### The density of states near the Fermi level, change in volume per atom and distance to the site's neighbours of indium-doped crystals

The table summarizes r2SCAN results from the unnamed code for the density of states near the Fermi level, change in volume per atom and distance to the site's neighbours of 9 indium-doped crystals.

```
crystal   crystal structure                                                              defect  DOS within 0.4 eV of the Fermi level (states/eV per atom)  change in volume (%)  mean distance to neighbours (Å)
AlNi              CsCl type                                          In-doped, cell of 32 atoms                                                      0.373                 3.663                             2.67
CoSi2              fluorite                                          In-doped, cell of 48 atoms                                                      0.290                 3.176                             2.62
Cu                      fcc                                          In-doped, cell of 27 atoms                                                      0.266                 3.079                             2.61
Al                   I4/mmm                                          In-doped, cell of 36 atoms                                                      0.348                 1.706                             2.91
Ta5Si3               I4/mcm                                          In-doped, cell of 32 atoms                                                      0.318                 1.662                             2.86
NbN               NiAs type                                          In-doped, cell of 36 atoms                                                      0.257                 1.118                             2.31
EuZn2Sb2              P-3m1  In-doped, −2% biaxial strain in the (0001) plane, cell of 30 atoms                                                      0.377                 0.604                             2.82
ZrN               rock salt                                          In-doped, cell of 32 atoms                                                      0.295                 0.461                             2.29
Ge2Sn3                   Cm                                          In-doped, cell of 30 atoms                                                      0.426                −0.080                             3.14
```

Looking down the table, the crystals with a larger distance to the site's neighbours mostly show a higher density of states near the Fermi level as well. Not every crystal follows this pattern. Compare In-doped Cu and In-doped ZrN, whose distance to the site's neighbours values are 2.61 Å and 2.29 Å, respectively. Although the distance to the site's neighbours of In-doped Cu is larger, its density of states near the Fermi level (0.266 states/eV per atom) is lower than that of In-doped ZrN (0.295 states/eV per atom). In-doped Al and In-doped EuZn2Sb2 also go against the tendency. With 2.91 Å, In-doped Al has the larger distance to the site's neighbours of the two (In-doped EuZn2Sb2: 2.82 Å), but its density of states near the Fermi level of 0.348 states/eV per atom is lower than the 0.377 states/eV per atom found for In-doped EuZn2Sb2.